## Table of mean nearest-neighbour distance and formation energy for crystals that contain vanadium

Below are the mean nearest-neighbour distance and formation energy for 12 crystals that contain vanadium. I obtained every value from PET-OMAD-S calculations run in UPET.

```
crystal	mean nearest-neighbour distance (Å)	formation energy (eV/atom)
Nb2V2WC5 (R-3m)	2.1355	-0.3986
NbVN2 (P-6)	2.1082	-1.3240
V3Pt (Cu3Au type)	2.6746	-0.2436
TiVCN (R3m)	2.0650	-1.1924
VWSi2Ge2 (P4/mmm)	2.5599	-0.2689
Li3VS4 (P-43m)	2.2563	-1.0936
Ta3NbV2N6 (P321)	2.0516	-1.2379
ZrTi2VSi2Ge2 (Pmmm)	2.5785	-0.4835
ScVSi2 (Pmn2_1)	2.4749	-0.6641
ScVGe2 (Pmn2_1)	2.5514	-0.5171
Ta3NbV2N6 (P3)	2.0199	-1.2540
Zr2NbVSi4 (Pmmm)	2.6271	-0.4487
```

I see a general tendency for a higher formation energy to go with a larger mean nearest-neighbour distance. The trend does not hold for Nb2V2WC5 and ScVGe2. Although the formation energy of Nb2V2WC5 is higher (-0.3986 eV/atom compared with -0.5171 eV/atom), its mean nearest-neighbour distance of 2.1355 Å is smaller than the 2.5514 Å of ScVGe2. The 4 crystals that contain nitrogen have a mean formation energy of -1.2521 eV/atom, while the others average -0.5148 eV/atom. Among these results, NbVN2 has the lowest formation energy (-1.3240 eV/atom) and V3Pt the highest formation energy (-0.2436 eV/atom).

Calculations of this kind do not show whether all of these crystals can be made, and some of them exist only on paper.